Band gap, density and effective electron mass of crystals of 5 elements from calculation

For 8 crystals of 5 elements, the band gap, density and effective electron mass given below were calculated with r2SCAN using the unnamed code.

```
crystal        structure  band gap (eV)  density (g/cm³)  electron mass (mₑ)
AlGa2In3As2P4         Cm           1.15            4.574                0.10
GaCd2AgSe2S2        Fmm2           1.18            5.171                0.13
YBiSbBrO4         I4/mmm           1.41            6.958                0.26
Mg2Zn2SiSnO8        Imm2           2.62            5.126                0.31
Mg2SiGeSn2O10         Cm           2.80            4.955                0.34
SrCaTiPbO6           I-4           2.29            6.181                0.42
YSc2Al2InN6           P1           2.92            4.435                0.51
Sr4ZrHfTi2O12       Pmm2           3.19            5.703                3.09
```

The density ranges from 4.435 g/cm³ for YSc2Al2InN6 to 6.958 g/cm³ for YBiSbBrO4. The band gap and the density vary here without a clear connection. Averaged over the 5 crystals that contain oxygen, the density is 5.785 g/cm³. For the remaining crystals the mean is 4.727 g/cm³.